# Calculated mean nearest-neighbour distance and density of states near the Fermi level of crystals of two elements

All mean nearest-neighbour distance and density of states near the Fermi level values for the 12 crystals of two elements below were calculated in GPAW at the r2SCAN level.

```
crystal    structure  mean nearest-neighbour distance (Å)  DOS within 0.2 eV of the Fermi level (states/eV per atom)
Zr3Au          Pm-3n                               2.8357                                                       0.97
YP         CsCl type                               3.0080                                                       0.34
LiIn            R-3m                               3.0323                                                       0.43
Hf4Al3        P6/mmm                               2.7688                                                       0.36
VS         NiAs type                               2.3872                                                       0.75
Cu2Pt3         P-3m1                               2.5053                                                       1.33
PdB             Pnma                               1.9783                                                       0.32
MnFe3          P-6m2                               2.4008                                                       1.16
ZnCd           Fd-3m                               2.8786                                                       0.34
TiP         P6_3/mmc                               2.4657                                                       0.38
Ge3C           P-4m2                               2.1682                                                       0.06
TiSb     zinc blende                               2.6964                                                       1.23
```

Of all the crystals in the table, LiIn shows the largest mean nearest-neighbour distance (3.0323 Å) and PdB the smallest (1.9783 Å). No consistent pattern links the density of states near the Fermi level to the mean nearest-neighbour distance among the crystals listed.